**Distance to the site's neighbours and density of states near the Fermi level of point defects in crystals that contain tin**

The table lists the distance to the site's neighbours and density of states near the Fermi level of 6 point defects in crystals that contain tin, all calculated with TPSS in VASP 6.6.1.

```
crystal     crystal structure                      defect  mean distance to neighbours (Å)  DOS within 0.4 eV of the Fermi level (states/eV per atom)
NiSnSb2                   R3m  Fe-doped, cell of 28 atoms                            2.462                                                       0.57
Ag3Sn                    Pmmn                    16.7% Zn                            2.960                                                       0.27
Cu3Ag3Sn2                  Pm                    16.7% Cd                            2.960                                                       0.25
CuAg4AuSn4                 Pm                    12.5% Pb                            3.025                                                       0.34
AgAuPd2Sn2              P-3m1  Hg-doped, cell of 36 atoms                            3.035                                                       0.31
SnSb                rock salt  Bi-doped, cell of 32 atoms                            3.134                                                       0.49
```

The density of states near the Fermi level is highest for Fe-doped NiSnSb2 at 0.57 states/eV per atom and lowest for Cu3Ag3Sn2 with 16.7% Cd at 0.25 states/eV per atom. In these data, the distance to the site's neighbours does not follow the density of states near the Fermi level in any clear way.